# Crystals that contain aluminium: density of states near the Fermi level and volume per atom

Ran 8 crystals that contain aluminium in VASP with LAK. The table lists the resulting density of states near the Fermi level and volume per atom.

\begin{tabular}{lrrr}
\hline
crystal & structure & DOS within 0.2 eV of the Fermi level (states/eV per atom) & volume per atom (Å³) \\
\hline
Al4Ni3 & R-3m & 0.54 & 13.24 \\
AlSn3N & Pm-3m & 0.48 & 21.83 \\
Al2CoRu & P4/mmm & 0.43 & 12.66 \\
La2AlRuO6 & Fm-3m & 0.34 & 11.97 \\
AlPt & CsCl type & 0.31 & 14.63 \\
AlP & WC type & 0.25 & 16.56 \\
TaAlRu2 & P4/mmm & 0.19 & 15.05 \\
BaAl2SnO6 & P4/mmm & 0.11 & 10.88 \\
\hline
\end{tabular}

Sorting by volume per atom says little about density of states near the Fermi level here. Density of states near the Fermi level runs from 0.11 states/eV per atom for BaAl2SnO6 up to 0.54 states/eV per atom for Al4Ni3.